This table gives density of states near the Fermi level, distance to the site's neighbours and change in volume per atom for 15 point defects in crystals that contain zirconium, all values calculated with PBE+D3(BJ) in GPAW 26.7.0.

| crystal | crystal structure | defect | DOS within 0.4 eV of the Fermi level (states/eV per atom) | mean distance to neighbours (Å) | change in volume (%) |
|---|---|---|---|---|---|
| ZrSnTe4 | P-3m1 | 25% Bi | 0.6 | 3.08 | −1.46 |
| ZrTiSe4 | P2/m | 25% Bi, −1.5% biaxial strain in the (100) plane | 0.5 | 2.99 | 7.16 |
| ZrMoTeS3 | P3m1 | Ta-doped, cell of 24 atoms | 0.5 | 2.44 | −1.43 |
| ZrTe2 | CdI2 type | 25% Ta, +1.5% biaxial strain in the (0001) plane | 0.4 | 2.83 | −0.62 |
| ZrTaSe4 | C2/c | 25% Al | 0.4 | 2.56 | −0.30 |
| ZrTiTe2Se2 | Pm | P-doped, cell of 24 atoms | 0.3 | 2.45 | −1.03 |
| ZrHfTe2Se2 | P2/m | 25% Sb | 0.3 | 2.90 | −2.25 |
| ZrHfTeS3 | P3m1 | 16.7% As | 0.3 | 2.75 | −1.90 |
| ZrWSe2S2 | P3m1 | 25% Cl | 0.3 | 2.61 | −0.11 |
| ZrMoS4 | P-6m2 | As-doped, cell of 24 atoms | 0.3 | 2.77 | −0.07 |
| ZrGeSeS3 | P3m1 | 16.7% P | 0.3 | 2.62 | −2.31 |
| ZrCl3 | P6_3/mcm | Ti-doped, cell of 24 atoms | 0.3 | 2.46 | −1.21 |
| ZrTiSe2S2 | P-3m1 | 12.5% P | 0.2 | 2.44 | −1.45 |
| ZrSnSe4 | P2/m | Sb-doped, −3% biaxial strain in the (100) plane, cell of 24 atoms | 0.2 | 2.72 | 0.25 |
| ZrTiCl6 | P-31m | 16.7% Se | 0.2 | 2.49 | 2.86 |

ZrTiSe4 with 25% Bi has the largest change in volume per atom in the table, at 7.16 %, and ZrGeSeS3 with 16.7% P the smallest, at −2.31 %. The table shows no clear relation between density of states near the Fermi level and change in volume per atom. Crystals that contain titanium, 4 in number, average a change in volume per atom of 1.89 %, the others −1.04 %.